Crystals of two elements and their minimum direct gaps

The table below lists the minimum direct gaps of 13 crystals of two elements, as calculated with PBEsol+D3(BJ) in GPAW. The underlying structures are those obtained from an earlier relaxation with r2SCAN. The mean atomic mass given in the table is derived from the composition rather than from the calculations.

```
crystal    structure  minimum direct gap (eV)  mean atomic mass (u)
Cs2O            R-3m                    1.438                  93.9
MgS           P6_3mc                    3.295                  28.2
Ga2O3            R3m                    1.966                  37.5
Al2O3           R-3c                    6.150                  20.4
RbN3          P4/mmm                    3.839                  31.9
GaP             R-3m                    1.184                  50.3
B2Te5           I4/m                    1.149                  94.2
CuBr     zinc blende                    0.365                  71.7
CdS         wurtzite                    1.032                  72.2
GeO2            Pbcn                    2.029                  34.9
CdO2            Pa-3                    1.286                  48.1
ZnS         wurtzite                    2.072                  48.7
LiH        rock salt                    2.664                   4.0
```

The extremes of the minimum direct gap in this set are Al2O3, at 6.150 eV, and CuBr, at 0.365 eV, the former being the largest and the latter the smallest. A larger minimum direct gap is usually accompanied by a lower mean atomic mass in this table. An exception is Cs2O compared with GaP. Its minimum direct gap is larger: 1.438 eV versus 1.184 eV. Its mean atomic mass is higher: 93.9 u versus 50.3 u.